Table of effective electron mass and minimum direct gap for crystals of four elements

The table below lists the effective electron mass and minimum direct gap of 17 crystals of four elements, all calculated with PBE in VASP.

```
crystal      structure  electron mass (mₑ)  minimum direct gap (eV)
TiSiCO6             P2                2.51                      3.7
KNaBr2F8          I422                1.25                      3.0
YMgScO4           Aem2                1.12                      3.6
VCdAgO4           Pnma                0.92                      1.9
ZnCdPb4O6           Cm                0.91                      1.7
BaSr2Ti3O9        Cmmm                0.59                      2.0
K2Hg3Ge2Te8         C2                0.50                      0.7
RbTiCuN2         P-4m2                0.42                      1.2
NaLiPdH4         I-4m2                0.41                      2.3
Al3BP2N2            Pm                0.37                      0.8
GaBSbP             R3m                0.31                      1.1
AlGaBAs3        C222_1                0.31                      1.1
Zn2Pb2TeSe3       Fmm2                0.28                      0.7
ZrHfGe2O8        P-4m2                0.25                      1.0
ZnCd2Te2Se        Imm2                0.06                      0.5
Ca2Mg4Bi3As         Cm                0.05                      0.5
Al2InSb2As          Cm                0.04                      0.4
```

There is a general tendency here: where the effective electron mass is larger, the minimum direct gap is usually larger as well. One exception is K2Hg3Ge2Te8 against GaBSbP: K2Hg3Ge2Te8 has the larger effective electron mass (0.50 mₑ against 0.31 mₑ), yet its minimum direct gap is smaller, at 0.7 eV compared with 1.1 eV. Averaged over the 6 entries that contain oxygen, the minimum direct gap comes to 2.3 eV, against 1.1 eV for the remaining crystals.